**Crystals of three elements: calculated Grüneisen parameter, Debye temperature and basal-plane lattice thermal conductivity at 300 K**

For 11 crystals of three elements, the Grüneisen parameter, Debye temperature and basal-plane lattice thermal conductivity at 300 K were obtained from PET-OMAD-S calculations in UPET and are collected in the following table.

```
crystal   structure  Grüneisen parameter at 300 K  elastic Debye temperature (K)  basal-plane lattice thermal conductivity at 300 K (W/(m K))
YPO4       I4_1/amd                           0.8                            569                                                        12.19
ZnBeS2         P3m1                           0.7                            472                                                        35.60
GaAlP2        I-42d                           0.5                            446                                                        39.71
Sr2ZnN2      I4/mmm                           1.4                            348                                                         4.55
Al4SbAs3      I-42m                           0.4                            342                                                        37.09
Ga3SbP2        P3m1                           0.5                            319                                                        19.83
SrWO4        I4_1/a                           1.1                            297                                                         2.42
CaMg2Sb2      P-3m1                           1.4                            281                                                         4.43
RbLuS2         R-3m                           1.5                            234                                                         3.14
MgZn2Te3       P3m1                           0.7                            204                                                        10.63
MgCd2Te3       P3m1                           0.6                            157                                                         5.20
```

The largest Grüneisen parameter in the table is found for RbLuS2 (1.5), and the smallest for Al4SbAs3 (0.4). In most cases, the basal-plane lattice thermal conductivity at 300 K is lower where the Grüneisen parameter is larger. An exception is found for YPO4 and MgCd2Te3. The Grüneisen parameter of YPO4 is larger (0.8 against 0.6), yet its basal-plane lattice thermal conductivity at 300 K is higher (12.19 W/(m K) against 5.20 W/(m K)). Averaged over the 3 crystals that contain phosphorus, the Grüneisen parameter is 0.6. For the rest of the table, the average is 1.0.